GPAW 26.7.0 calculations at the PW91 level gave the degree of spin polarisation near the Fermi level, density and volume per atom of 13 crystals that contain manganese shown in the table. The mean atomic mass depends only on the formula and is therefore not a calculated result.

```
crystal,degree of spin polarisation (%),mean atomic mass (u),density (g/cm³),volume per atom (Å³)
Mg2MnIn (Heusler),47.2,54.59,4.55,19.922
MnRh2Sn (Heusler),10.2,94.87,10.06,15.653
MnInCu2 (Heusler),12.2,74.21,8.26,14.921
NbMnRu2 (Heusler),66.7,87.50,9.79,14.842
MnInNi2 (Heusler),34.2,71.79,8.61,13.851
MnGa (P4/mmm),27.6,62.33,7.67,13.487
NbMn2Al (Heusler),96.6,57.44,7.08,13.481
MnZn (CsCl type),35.7,60.16,7.50,13.317
Mn2AlW (Heusler),66.4,80.17,10.38,12.830
MnNi2Ge (Heusler),24.1,61.24,8.30,12.246
MnNi3 (Cu3Au type),5.0,57.75,8.47,11.319
MnZnBe4 (F-43m),62.1,26.06,4.53,9.549
MnB2 (P6/mmm),0.6,25.52,5.57,7.602
```

No clear relation between the degree of spin polarisation near the Fermi level and the volume per atom can be seen in this table. NbMn2Al has the highest degree of spin polarisation near the Fermi level (96.6 %) and MnB2 the lowest (0.6 %).

Volumes calculated with PW91 are usually slightly larger than measured ones, which makes the densities slightly too low.